The following table holds the density and Debye temperature of 14 crystals that contain sulfur. All values come from calculations with PBEsol in the unnamed plane-wave code.

```
crystal       structure  density (g/cm³)  elastic Debye temperature (K)
CdHg4S5           I-4m2            7.076                         172.53
CdHg2S3            Imm2            6.714                         178.63
MgCu3Se2S2         P3m1            4.642                         224.66
Cu3AsSe3S           R3m            5.498                         243.08
CuInS2            I-42d            4.851                         285.92
CdCu2SiSe2S2       Fmm2            5.028                         287.94
Zn3CdSeS3           R3m            4.723                         289.95
Ca3GeS             Pnma            2.778                         313.56
Cd2SO            P4/mmm            6.902                         324.08
MgGeS3              R-3            3.408                         393.60
Sc3S2              R-3m            3.501                         460.66
Cu2B2SeS3            C2            4.668                         501.68
TiSF2            P4/mmm            2.825                         557.77
MgS           rock salt            2.691                         573.70
```

Among the crystals, MgS reaches the highest Debye temperature with 573.70 K, while CdHg4S5 shows the lowest Debye temperature with 172.53 K. The Debye temperature and the density tend to run in opposite directions: where the Debye temperature is higher, the density is usually lower. A comparison of Cd2SO and MgCu3Se2S2 runs against this tendency. Cd2SO has the higher Debye temperature of the two (324.08 K against 224.66 K), while its density (6.902 g/cm³) is higher than that of MgCu3Se2S2 (4.642 g/cm³). A further exception appears for Cu2B2SeS3 and Ca3GeS. Although Cu2B2SeS3 has the higher Debye temperature, with 501.68 K against 313.56 K for Ca3GeS, the calculation gives Cu2B2SeS3 a density of 4.668 g/cm³, which is higher than the 2.778 g/cm³ of Ca3GeS. For the 5 crystals that contain cadmium, the mean Debye temperature is 250.63 K, compared with 394.96 K for the rest.